Effective electron mass and minimum direct gap of crystals that contain oxygen from calculation

The following table gives effective electron mass and minimum direct gap for 6 crystals that contain oxygen. The values were obtained with r2SCAN, as implemented in the unnamed plane-wave code. The geometries were taken from an earlier relaxation with PBE. The mean atomic mass is not a calculated result but follows directly from the formula.

| crystal | electron mass (mₑ) | minimum direct gap (eV) | mean atomic mass (u) |
|---|---|---|---|
| SrTiO3 (I4/mcm) | 0.65 | 2.287 | 36.7 |
| SrZrO3 (I4/mcm) | 0.69 | 4.241 | 45.4 |
| SrSnO3 (I4/mcm) | 0.29 | 2.193 | 50.9 |
| Zn4GaInO7 (P6_3/mmc) | 0.20 | 1.409 | 42.9 |
| SrHfO3 (I4/mcm) | 0.64 | 4.693 | 62.8 |
| Sc2Al3CuO8 (P1) | 0.58 | 2.477 | 25.9 |

As a tendency, the effective electron mass is larger for the crystals with a larger minimum direct gap. The tendency fails for SrHfO3 and SrTiO3. Although SrHfO3 has the larger minimum direct gap, 4.693 eV against 2.287 eV, its effective electron mass of 0.64 mₑ is smaller than the 0.65 mₑ of SrTiO3.